**Calculated maximum atomic spin moment and mean nearest-neighbour distance of crystals that contain barium**

For 9 crystals that contain barium we calculated the maximum atomic spin moment and mean nearest-neighbour distance with PBE in VASP. The values are set out in the following table. The mean atomic mass is derived from the formula, not from the calculations.

```
crystal             structure  max. spin moment of an atom (μB)  mean atomic mass (u)  mean nearest-neighbour distance (Å)
BaHfFe2O6                  R3                              3.74                    52                                 2.03
Ba2ZnOsO6               Fm-3m                              1.28                    63                                 2.16
BaLaMn2Sb4               I4mm                              3.63                   109                                 3.01
BaFe4Sb12                Im-3                              0.58                   107                                 2.63
Cs2BaTiS4               P-3m1                              0.62                    72                                 2.98
Ba2Mn2BiSb3              Immm                              3.79                   120                                 3.08
BaSrMn2O6            P6_3/mmc                              2.69                    43                                 2.10
BaVBi2                 I4/mmm                              2.06                   152                                 3.13
BaMnO3       cubic perovskite                              2.53                    48                                 2.13
```

There is a general tendency for the mean nearest-neighbour distance to be larger where the mean atomic mass is higher. This does not hold for every pair. BaHfFe2O6 has the higher mean atomic mass (52 u against 43 u for BaSrMn2O6), yet its mean nearest-neighbour distance is smaller: 2.03 Å against 2.10 Å.